## Calculated volumes per atom of crystals that contain antimony

Calculations with PBE in the unnamed code yield the volumes per atom of 11 crystals that contain antimony, which the table collects. Mean atomic masses are given by the formula of each crystal and are not calculated results.

\begin{tabular}{lrr}
\hline
crystal & volume per atom (Å³) & mean atomic mass (u) \\
\hline
AlIn2Sb2As (P6/mmm) & 41.45 & 95.8 \\
Sb2Br3 (R-3m) & 35.18 & 96.6 \\
HfPb2Sb3 (C2/m) & 30.70 & 159.7 \\
Ge2Sb2Se (P-3m1) & 30.39 & 93.6 \\
AlGa3Sb4 (P-43m) & 30.03 & 90.4 \\
Ga3Sb2As (P3m1) & 27.93 & 87.9 \\
Sb3As (Cu3Au type) & 25.46 & 110.1 \\
Li3Ga2Sb3 (Pm-3m) & 22.79 & 65.7 \\
GaIn3Sb2N2 (Pm) & 22.66 & 85.7 \\
SbP5 (Cmmm) & 19.10 & 46.1 \\
NiSb (CsCl type) & 17.38 & 90.2 \\
\hline
\end{tabular}

The volume per atom ranges from 17.38 Å³ for NiSb to 41.45 Å³ for AlIn2Sb2As. Crystals with a larger volume per atom tend to have a higher mean atomic mass as well, though not without exception.

Compare Ge2Sb2Se and Sb3As: the first has the larger volume per atom, 30.39 Å³ against 25.46 Å³, but its mean atomic mass is lower, 93.6 u against 110.1 u. A nearly equal volume per atom, 30.70 Å³ for HfPb2Sb3 and 30.39 Å³ for Ge2Sb2Se, does not mean a similar mean atomic mass. The values are 159.7 u and 93.6 u.